## Computed surface energy and mean nearest-neighbour distance of films with (11-20) faces

Below are 10 films with (11-20) faces. Their surface energy and mean nearest-neighbour distance come from calculations with rigid-ion Morse, run in LAMMPS 22 Jul 2025.

| crystal | crystal structure | film | surface energy (J/m²) | mean nearest-neighbour distance (Å) |
|---|---|---|---|---|
| Al2O3(11-20) | R-3c | 7.2 Å | 3.01 | 1.7724 |
| LiAlO2(11-20) | R-3m | 8.5 Å | 2.63 | 1.8645 |
| ScAlO3(11-20) | R-3 | 5.1 Å | 2.02 | 1.8439 |
| Sc2O3(11-20) | R-3 | 8.1 Å | 1.60 | 2.0467 |
| CaZnO2(11-20) | R-3m | 8.0 Å | 1.31 | 2.1494 |
| MgZn2O3(11-20) | P3m1 | 6.4 Å | 1.28 | 1.9173 |
| MgZnO2(11-20) | P3m1 | 9.9 Å | 1.27 | 1.9458 |
| Mg3ZnO4(11-20) | P3m1 | 6.6 Å | 1.25 | 1.9402 |
| SrCaO2(11-20) | P-6m2 | 5.1 Å | 1.18 | 2.3430 |
| BaSrO2(11-20) | R-3m | 3.8 Å | 0.96 | 2.5052 |

For the mean nearest-neighbour distance, the two ends of the range are BaSrO2(11-20) and Al2O3(11-20). BaSrO2(11-20) sits at the top with 2.5052 Å, and Al2O3(11-20) sits at the bottom with 1.7724 Å. On the whole, a larger mean nearest-neighbour distance goes with a lower surface energy in this table. A few crystals may not follow this.

The tendency does not hold everywhere. Take CaZnO2(11-20) and Mg3ZnO4(11-20). The mean nearest-neighbour distance of CaZnO2(11-20) is 2.1494 Å and that of Mg3ZnO4(11-20) is 1.9402 Å, so CaZnO2(11-20) has the larger mean nearest-neighbour distance. Even so, the surface energy of CaZnO2(11-20) is higher than that of Mg3ZnO4(11-20), 1.31 J/m² compared with 1.25 J/m². A further exception comes from Sc2O3(11-20) and MgZn2O3(11-20). Here Sc2O3(11-20) has a larger mean nearest-neighbour distance of 2.0467 Å, while MgZn2O3(11-20) has 1.9173 Å. Even so, the surface energy of Sc2O3(11-20) is higher: 1.60 J/m² against 1.28 J/m².